For 6 crystals of two elements, band gap and birefringence were calculated with PBE in VASP 6.6.1, and the table gives the results.

```
crystal	band gap (eV)	birefringence, extraordinary less ordinary index
B6As (R-3m)	2.6	0.033
LiF (wurtzite)	7.6	0.007
MgCl2 (rutile)	4.5	0.012
CO2 (Fd-3m)	3.7	0.000
RbF (P6_3/mmc)	4.8	0.018
AlSb (zinc blende)	1.2	0.000
```

At the ends of the band gap range stand AlSb, with 1.2 eV, and LiF, with 7.6 eV. Birefringence and band gap show no clear relation in this table.